## Calculated outward shift of the neighbours, maximum shift of a host atom and density of states near the Fermi level for point defects in crystals that contain titanium

Listed here are 10 point defects in crystals that contain titanium together with their outward shift of the neighbours, maximum shift of a host atom and density of states near the Fermi level, which were obtained from PBEsol calculations in GPAW.

```
crystal,crystal structure,defect,mean outward shift of neighbours (Å),max. shift of a host atom (Å),DOS within 0.4 eV of the Fermi level (states/eV per atom)
TiWSi4,F222,"Si vacancy (next to 9 Si, 3 Ti and 2 W), cell of 35 atoms",-0.045,0.16,0.3
TiCoNiSi6,P3m1,"Co-on-Si antisite (next to 3 Co, 6 Si and 1 Ti), cell of 36 atoms",-0.025,0.07,0.4
ZrTi3N4,Pm-3m,"Ti vacancy, cell of 31 atoms",0.080,0.10,0.4
TiSi2,Fddd,"Si vacancy, cell of 35 atoms",-0.026,0.11,0.4
TiGa3,Cu3Au type,"Ti-on-Ga antisite, cell of 32 atoms",-0.017,0.11,0.5
TiTaAl6,P-6m2,"Ta-on-Al antisite (site 1 of 2), cell of 24 atoms",0.002,0.10,0.6
Ti3AlC,Pm-3m,"Al vacancy, cell of 34 atoms",0.038,0.07,0.7
Ti2C,Fd-3m,"C vacancy, cell of 23 atoms",0.015,0.05,0.7
TiTaC,P3m1,"Ti-on-Ta antisite, cell of 27 atoms",-0.004,0.02,0.8
Ti2Ga,P6_3/mmc,"Ti vacancy (11-fold site), cell of 35 atoms",-0.059,0.16,1.1
```

Crystals with a larger maximum shift of a host atom tend to have a smaller outward shift of the neighbours. This does not hold for the Ti vacancy in ZrTi3N4 compared with the Ti-on-Ta antisite in TiTaC. With a larger maximum shift of a host atom, 0.10 Å versus 0.02 Å, the Ti vacancy in ZrTi3N4 nonetheless has a larger outward shift of the neighbours, 0.080 Å versus −0.004 Å. Another exception concerns the Ta-on-Al antisite in TiTaAl6 and the Co-on-Si antisite in TiCoNiSi6: the Ta-on-Al antisite in TiTaAl6 has the larger maximum shift of a host atom of the two (0.10 Å versus 0.07 Å), yet its outward shift of the neighbours (0.002 Å) is larger than that of the Co-on-Si antisite in TiCoNiSi6 (−0.025 Å). Averaged over the 3 entries that contain silicon, the outward shift of the neighbours is −0.032 Å, whereas the remaining crystals average 0.008 Å. Among these crystals, the Ti vacancy in ZrTi3N4 has the largest outward shift of the neighbours, 0.080 Å, and the Ti vacancy in Ti2Ga the smallest outward shift of the neighbours, −0.059 Å.